**A table of calculated volume per atom, density of states near the Fermi level, density and formation energy for crystals of two elements**

Using VASP and SOGGA11, we determined the volume per atom, density of states near the Fermi level, density and formation energy of 7 crystals of two elements. The table summarizes these results.

```
crystal	volume per atom (Å³)	DOS within 0.2 eV of the Fermi level (states/eV per atom)	density (g/cm³)	formation energy (eV/atom)
HfN (NiAs type)	11.586	0.25	13.80	-1.8129
VMo7 (P4/mmm)	15.330	0.60	9.78	-0.0658
Ga2Mo3 (P4/mbm)	15.485	0.76	9.16	0.1356
Mo3P2 (P4/mbm)	14.348	0.79	8.10	-0.3038
Al2Mo3 (P4/mbm)	15.296	0.82	7.42	0.0380
ThBi (R-3m)	28.791	0.97	12.72	-0.2644
ThBi (CsCl type)	28.686	0.99	12.76	-0.5368
```

Crystals with a higher density of states near the Fermi level mostly showed a larger volume per atom as well. The tendency did not hold for Mo3P2 compared with VMo7: with a higher density of states near the Fermi level (0.79 states/eV per atom against 0.60 states/eV per atom), Mo3P2 had a smaller volume per atom, 14.348 Å³ against 15.330 Å³. For the 4 crystals that contain molybdenum, the mean volume per atom came to 15.115 Å³. For the remaining crystals it came to 23.021 Å³.